Computed formation energy, lattice parameter b and lattice parameter c across crystals of space group Pmmm that contain arsenic

Calculations with LDA in VASP give the formation energy, lattice parameter b and lattice parameter c of 6 crystals of space group Pmmm that contain arsenic, collected in the table below.

| crystal | formation energy (eV/atom) | b (Å) | c (Å) |
|---|---|---|---|
| AlAgPbAs2 | 0.23 | 4.86 | 7.267 |
| Sc2ZrAs2Se2 | -1.31 | 5.31 | 5.321 |
| Li5MoAsPN | -0.60 | 5.25 | 5.408 |
| AlCuPbAs2 | 0.22 | 4.97 | 7.009 |
| AlAuPbAs2 | 0.20 | 4.98 | 7.226 |
| LiAlPbAs2 | -0.03 | 4.61 | 7.124 |

AlAgPbAs2 tops the list for formation energy with 0.23 eV/atom, while Sc2ZrAs2Se2 comes last with -1.31 eV/atom. Where the formation energy is higher, the lattice parameter c is mostly larger too. The tendency has exceptions, among them AlCuPbAs2 and AlAuPbAs2. Although the formation energy of AlCuPbAs2 is higher, at 0.22 eV/atom against 0.20 eV/atom, its lattice parameter c is smaller: 7.009 Å against 7.226 Å. In the series AlCuPbAs2 0.22 eV/atom, AlAgPbAs2 0.23 eV/atom, AlAuPbAs2 0.20 eV/atom, only one element changes, moving down its group, yet the formation energy neither rises nor falls all the way.